**Band gap, density and volume per atom of crystals of four elements**

The table lists the band gap, density and volume per atom of 10 crystals of four elements. All values were calculated with r2SCAN in the unnamed code.

| crystal | band gap (eV) | density (g/cm³) | volume per atom (Å³) |
|---|---|---|---|
| MnCoNiW (Fmmm) | 0.00 | 12.7 | 11.61 |
| HfTiVN3 (I4mm) | 0.00 | 8.7 | 10.12 |
| Mg2Bi3SbO12 (Cmm2) | 0.34 | 7.4 | 12.33 |
| Na2HfZnO4 (C2/m) | 3.60 | 6.4 | 11.52 |
| SiGe2SnO8 (Pm) | 2.66 | 6.1 | 9.57 |
| ZrTiTaSi6 (P2) | 0.00 | 6.0 | 14.97 |
| In6SbAs3P2 (Pm) | 0.00 | 5.3 | 28.58 |
| Mg2Zr3TiO10 (Cm) | 3.77 | 4.2 | 12.95 |
| RbAgB2F8 (Amm2) | 4.31 | 3.2 | 15.67 |
| CuSiSN (P6_3mc) | 0.00 | 2.9 | 19.51 |

No crystal in the table has a density above that of MnCoNiW, which is 12.7 g/cm³. None has a density below that of CuSiSN, which is 2.9 g/cm³. As a rule, a higher density goes with a smaller volume per atom in this table.

MnCoNiW and SiGe2SnO8 form an exception. MnCoNiW has the higher density of the two, with 12.7 g/cm³ against 6.1 g/cm³. Its volume per atom, however, is larger, with 11.61 Å³ against 9.57 Å³. The volume per atom of MnCoNiW exceeds that of SiGe2SnO8. Even so, MnCoNiW has the higher density. Its atoms are heavier on average: 89 u compared with 35 u. Density is mean atomic mass divided by volume per atom. The heavier atoms therefore account for the result.